### Poisson's ratio, density and elastic constant C44 across crystals of the CsCl type

We calculated Poisson's ratio, density and elastic constant C44 for 8 crystals of the CsCl type with PW91, using SIESTA 5.4.2. The table gives the results.

| crystal | Poisson's ratio | density (g/cm³) | C44 (GPa) |
|---|---|---|---|
| TiAu | 0.417 | 11.635 | 64 |
| LaAg | 0.409 | 7.506 | 22 |
| ZnAg | 0.405 | 9.086 | 59 |
| ZrCu | 0.388 | 7.443 | 50 |
| ZnCu | 0.354 | 8.493 | 95 |
| LiAg | 0.340 | 6.076 | 33 |
| AlIr | 0.323 | 13.179 | 135 |
| MgAg | 0.300 | 5.976 | 52 |

AlIr has the highest density in the table, 13.179 g/cm³. The lowest density, 5.976 g/cm³, belongs to MgAg. Crystals with a higher elastic constant C44 mostly have a higher density.

One exception is MgAg compared with LaAg: its elastic constant C44 is higher (52 GPa against 22 GPa), but its density is lower (5.976 g/cm³ against 7.506 g/cm³). The 4 crystals that contain silver have a mean density of 7.161 g/cm³, the others one of 10.188 g/cm³.

PW91 usually gives volumes slightly larger than measured, and so densities slightly too low.